The 7 sheets that contain iodine in the table come with their band gap, effective hole mass and energy above the bulk. These are rev-vdW-DF2 results from VASP.

```
crystal            form  band gap (eV)  hole mass (mₑ)  energy above the bulk (J/m²)
In2IBr     single layer            2.0            0.39                          0.34
BiIO           2 layers            1.5            0.51                          0.27
MgZnI4         2 layers            1.9            0.52                          0.22
GeI2           4 layers            2.0            3.71                          0.23
Sn2SbS2I3  single layer            1.1            2.19                          0.35
CdSnI3Br   single layer            1.8            0.83                          0.19
PbI2           4 layers            2.2            0.92                          0.17
```

In these crystals, energy above the bulk and effective hole mass do not appear to be related in any clear way. GeI2 has the largest effective hole mass here (3.71 mₑ). In2IBr has the smallest (0.39 mₑ).